## Calculated density, minimum direct gap and effective electron mass, crystals of four elements

Here we collect density, minimum direct gap and effective electron mass of 6 crystals of four elements, each value calculated with GFN1-xTB using tblite.

| crystal | structure | density (g/cm³) | minimum direct gap (eV) | electron mass (mₑ) |
|---|---|---|---|---|
| GaB4P2N3 | R3m | 3.724 | 0.8 | 0.481 |
| W2Mo2SeS7 | Pm | 6.863 | 1.5 | 0.786 |
| W3MoSe4S4 | Pm | 8.392 | 1.6 | 0.886 |
| AlB5P3N3 | C2 | 2.017 | 1.7 | 0.734 |
| HfSi4GeN8 | R3m | 5.839 | 1.8 | 1.317 |
| Si8GeSnC10 | R3m | 3.850 | 2.7 | 0.831 |

The density spans from 2.017 g/cm³ for AlB5P3N3 to 8.392 g/cm³ for W3MoSe4S4. The density and the effective electron mass tend to rise together here: a higher density usually comes with a larger effective electron mass. GaB4P2N3 and AlB5P3N3 do not fit the tendency. With the higher density (3.724 g/cm³ against 2.017 g/cm³), GaB4P2N3 still has the smaller effective electron mass (0.481 mₑ against 0.734 mₑ). Among these crystals, 3 contain nitrogen. Their density averages 3.860 g/cm³, while the rest average 6.368 g/cm³.